**Table of distance to the site's neighbours, density of states near the Fermi level and change in volume per atom for point defects in crystals that contain zirconium**

Calculated values of distance to the site's neighbours, density of states near the Fermi level and change in volume per atom are given below for 6 point defects in crystals that contain zirconium. All were obtained with r2SCAN in VASP 6.6.1.

\begin{tabular}{lrrrrr}
\hline
crystal & crystal structure & defect & mean distance to neighbours (Å) & DOS within 0.4 eV of the Fermi level (states/eV per atom) & change in volume (\%) \\
\hline
ZrNb2CN2 & Immm & Ti-doped, cell of 30 atoms & 2.198 & 0.375 & -1.47 \\
ZrTi4N5 & Immm & 20\% O & 2.208 & 0.477 & 0.20 \\
ZrTiN2 & Cmmm & 25\% Sn & 2.215 & 0.320 & 3.75 \\
ZrNbO4 & P-4m2 & Y-doped, cell of 24 atoms & 2.243 & 0.388 & 1.67 \\
Zr2HfN3 & Immm & 16.7\% O & 2.357 & 0.335 & 0.29 \\
Zr4CN3 & P2/m & Se-doped, cell of 32 atoms & 2.544 & 0.243 & 4.34 \\
\hline
\end{tabular}

The change in volume per atom and the density of states near the Fermi level tend to move in opposite directions, a larger change in volume per atom usually being accompanied by a lower density of states near the Fermi level. The tendency does not hold for ZrTi4N5 with 20% O compared with Ti-doped ZrNb2CN2. With change in volume per atom values of 0.20 % and -1.47 %, their densities of states near the Fermi level are 0.477 states/eV per atom and 0.375 states/eV per atom, so the density of states near the Fermi level of ZrTi4N5 with 20% O is higher. The density of states near the Fermi level is highest for ZrTi4N5 with 20% O, with 0.477 states/eV per atom, and lowest for Se-doped Zr4CN3, with 0.243 states/eV per atom.